# Results for point defects in crystals that contain nitrogen: distance to the site's neighbours and change in volume per atom

Using UPET 0.3.1, PET-OMAD-S calculations were carried out for 19 point defects in crystals that contain nitrogen. The table holds their calculated distance to the site's neighbours and change in volume per atom.

```
crystal,crystal structure,defect,mean distance to neighbours (Å),change in volume (%)
ZrTi3NbN5,I4mm,10% S,2.58,11.936
TaNb2N3,Pmn2_1,8.33% S,2.33,3.733
Ti4C3N,Pm-3m,"Cl-doped, cell of 32 atoms",2.34,3.351
Ti2AlN,P6_3/mmc,"S-doped, cell of 32 atoms",2.23,3.196
WMo3N4,P-6m2,"Cl-doped, cell of 32 atoms",2.32,2.907
TaMoN2,P-3m1,4.17% P,2.35,2.384
TaNbIn2N4,P-6m2,25% C,2.26,2.377
Sc2AlN3,Immm,"Ca-doped, cell of 30 atoms",2.31,2.016
SiGeSnN4,Cm,"Bi-doped, cell of 28 atoms",2.18,1.742
HfTi3N4,P4/mmm,12.5% C,2.11,0.801
HfNbCN,R3m,25% O,2.34,0.579
Zr4TiCN4,Immm,12.5% O,2.34,0.324
TaNbN2,Pmm2,"C-doped, cell of 32 atoms",2.22,0.293
ZrHfN2,P4/mmm,"Na-doped, cell of 32 atoms",2.32,0.208
ZrTiInN,P-6m2,"Cd-doped, cell of 32 atoms",3.06,-0.115
Sc3InN,P4/mmm,"16.7% O, −0.5% biaxial strain in the (001) plane",2.23,-0.151
In2AsN,P3m1,5.56% Cd,2.37,-0.290
Zr3NbC2N2,R-3m,"W-doped, cell of 32 atoms",2.23,-0.577
Y2ScAlN4,R3m,25% Ti,2.17,-5.826
```

The largest change in volume per atom in the table belonged to ZrTi3NbN5 with 10% S (11.936 %), the smallest to Y2ScAlN4 with 25% Ti (-5.826 %). Across the entries, the distance to the site's neighbours and the change in volume per atom varied without a clear pattern between them. For the 3 entries that contain scandium, the mean change in volume per atom came to -1.320 %. For the others it came to 2.053 %. The distance to the site's neighbours hardly differed between Bi-doped SiGeSnN4 (2.18 Å) and Y2ScAlN4 with 25% Ti (2.17 Å), while the change in volume per atom did: 1.742 % against -5.826 %.